## Point defects in crystals that contain zirconium, defect formation energy, density of states near the Fermi level, maximum shift of a host atom and outward shift of the neighbours

For 9 point defects in crystals that contain zirconium I computed the defect formation energy, density of states near the Fermi level, maximum shift of a host atom and outward shift of the neighbours using r2SCAN as implemented in the unnamed plane-wave code. The values are collected below.

| crystal | crystal structure | defect | defect formation energy (eV) | DOS within 0.4 eV of the Fermi level (states/eV per atom) | max. shift of a host atom (Å) | mean outward shift of neighbours (Å) |
|---|---|---|---|---|---|---|
| ZrNb3C4 | R-3m | Nb vacancy (site 1 of 2), cell of 31 atoms | 5.9 | 0.283 | 0.1 | 0.068 |
| ZrNi3 | P6_3/mmc | Zr-on-Ni antisite, cell of 24 atoms | 4.0 | 0.504 | 0.2 | 0.084 |
| ZrTiSi2 | Pmc2_1 | Zr vacancy, cell of 31 atoms | 3.8 | 0.439 | 0.1 | −0.111 |
| ZrTi2Ga4 | I4/mmm | Ga vacancy, cell of 27 atoms | 2.6 | 0.681 | 0.1 | −0.057 |
| Zr2Fe | I4/mcm | Fe vacancy, cell of 23 atoms | 1.3 | 1.030 | 0.1 | 0.033 |
| Zr3InN2 | P6_3/mmc | Zr-on-In antisite, cell of 36 atoms | 0.6 | 0.442 | 0.0 | 0.004 |
| ZrZn3Ni2 | P6/mmm | Ni-on-Zn antisite, cell of 36 atoms | 0.3 | 0.578 | 0.1 | −0.035 |
| Zr3HfC4 | Pm-3m | Zr-on-Hf antisite, cell of 32 atoms | 0.1 | 0.132 | 0.0 | 0.014 |
| ZrHf2CN2 | P3m1 | Hf-on-Zr antisite, cell of 24 atoms | 0.0 | 0.272 | 0.0 | −0.023 |

Of all entries, the Nb vacancy in ZrNb3C4 comes out with the highest defect formation energy (5.9 eV), while the Hf-on-Zr antisite in ZrHf2CN2 has the lowest (0.0 eV). As a rule, a larger maximum shift of a host atom goes with a higher defect formation energy in this table. Compare the Zr-on-Ni antisite in ZrNi3 with the Nb vacancy in ZrNb3C4: the first has the larger maximum shift of a host atom (0.2 Å against 0.1 Å) and still the lower defect formation energy (4.0 eV against 5.9 eV). The defect energies are for neutral defects, with atoms exchanged with the pure elements.